PBEsol calculations in the unnamed plane-wave code gave the elastic constant C44 and elastic constant C13 listed here for 13 crystals of space group P4/mmm.

```
crystal    C44 (GPa)  C13 (GPa)
Li5TiAs2N       53.8         22
La2CdCu         28.2         47
TiNbAl5W        93.3         88
Ba2HfNbO6       82.7         92
Ta3Al5         103.8        100
Ti3Zn2W         79.0        110
TiNiSi2         52.6        118
Mn2ZnNi        117.5        133
PdMoSi2         15.9        138
Co2AuSn        113.0        163
AuPt            47.5        202
NbRu            54.5        211
PdRu           169.2        212
```

The elastic constant C13 ranged from 22 GPa for Li5TiAs2N to 212 GPa for PdRu. The data gave no sign of a clear link between elastic constant C44 and elastic constant C13.